Calculated volume per atom and band gap for crystals that contain phosphorus

We calculated the volume per atom and band gap of 12 crystals that contain phosphorus with PBEsol+D3, using SIESTA, and collected the results in the table below. Values of the mean atomic mass were taken from the formula of each crystal rather than from the calculations.

| crystal | volume per atom (Å³) | band gap (eV) | mean atomic mass (u) |
|---|---|---|---|
| BPO4 (I-4) | 9.9 | 7.57 | 18 |
| GaAlP2 (Cm) | 20.3 | 1.56 | 40 |
| Ga3AsP2 (Cc) | 21.0 | 1.43 | 58 |
| Ga3AsP2 (I-4m2) | 21.0 | 1.39 | 58 |
| Ga3AsP2 (Imm2) | 21.0 | 1.38 | 58 |
| Al4As3P (P-43m) | 22.3 | 1.25 | 45 |
| KAg2PS4 (I-42m) | 21.1 | 1.00 | 52 |
| Ga3As2P (I-4m2) | 21.9 | 0.96 | 65 |
| Ga6Sb2As3P (Pmm2) | 24.1 | 0.28 | 76 |
| Ga4SbAs4P (Cm) | 23.8 | 0.18 | 73 |
| In5As2P3 (R3m) | 26.5 | 0.18 | 82 |
| AlInBiP (P3m1) | 28.4 | 0.00 | 95 |

The calculations placed BPO4 at the top of the range in band gap, with 7.57 eV, and AlInBiP at the bottom, with 0.00 eV. A larger band gap was, as a rule, accompanied by a smaller volume per atom. The comparison of Al4As3P with KAg2PS4 ran counter to this: a band gap of 1.25 eV against 1.00 eV came with a volume per atom of 22.3 Å³ against 21.1 Å³, so the volume per atom of Al4As3P was larger.